For 7 crystals that contain hafnium, I calculated the volumes per atom with PET-OMat-S in UPET 0.3.1. The results are in the table below. The mean atomic mass follows from the formula alone and was not calculated.

| crystal | structure | mean atomic mass (u) | volume per atom (Å³) |
|---|---|---|---|
| HfNbN2 | P-6m2 | 75 | 11.3 |
| Na2HfCoO4 | C2/m | 43 | 11.8 |
| Zr2HfN3 | P6_3/mmc | 67 | 12.0 |
| HfV3Si4 | Pm | 55 | 14.2 |
| HfFeSi | Pnma | 87 | 14.5 |
| Zr3Hf3Al2N2 | Amm2 | 89 | 17.2 |
| ZrHf | CsCl type | 135 | 22.5 |

Crystals with a higher mean atomic mass tend, on the whole, to have a larger volume per atom as well. This does not hold for HfNbN2 and HfV3Si4. The mean atomic mass of HfNbN2 is higher, at 75 u against 55 u, but its volume per atom is smaller, at 11.3 Å³ against 14.2 Å³. The mean volume per atom is 17.2 Å³ for the 3 crystals that contain zirconium, against 12.9 Å³ for the rest.